Distance to the site's neighbours and change in volume per atom of selected point defects in crystals that contain sulfur

The following table summarizes calculated distance to the site's neighbours and change in volume per atom for 10 point defects in crystals that contain sulfur. The calculations employed PBE+D3(BJ) as implemented in GPAW 26.7.0.

```
crystal,crystal structure,defect,mean distance to neighbours (Å),change in volume (%)
Hf2TeSeS2,Pm,"Nb-doped, cell of 24 atoms",2.5256,-2.0
Ga4Se3S,P3m1,"C-doped, +2% biaxial strain in the (0001) plane, cell of 32 atoms",2.1143,-1.7
Mo2TeSe2S,P3m1,25% V,2.4355,-0.9
In2SeS,P-6m2,6.25% Hg,2.7001,-0.6
W3Se2S4,P3m1,"Cl-doped, cell of 36 atoms",2.5239,0.0
VWTe2S2,P3m1,"I-doped, cell of 24 atoms",2.7146,0.2
TiSn3SeS7,P3m1,"Bi-doped, cell of 36 atoms",2.7093,0.8
Ga2In6Se5S3,Pm,20% Br,2.8125,1.0
ZrSn3Se4S4,P3m1,"Bi-doped, cell of 36 atoms",3.0200,1.7
HfS2,CdI2 type,"I-doped, +1.6% biaxial strain in the (0001) plane, cell of 27 atoms",2.9398,2.9
```

A larger distance to the site's neighbours is, for the most part, accompanied by a larger change in volume per atom. One departure from the trend concerns Nb-doped Hf2TeSeS2 and Mo2TeSe2S with 25% V: the distance to the site's neighbours of Nb-doped Hf2TeSeS2 is larger (2.5256 Å versus 2.4355 Å), yet its change in volume per atom (−2.0 %) is smaller than that of Mo2TeSe2S with 25% V (−0.9 %).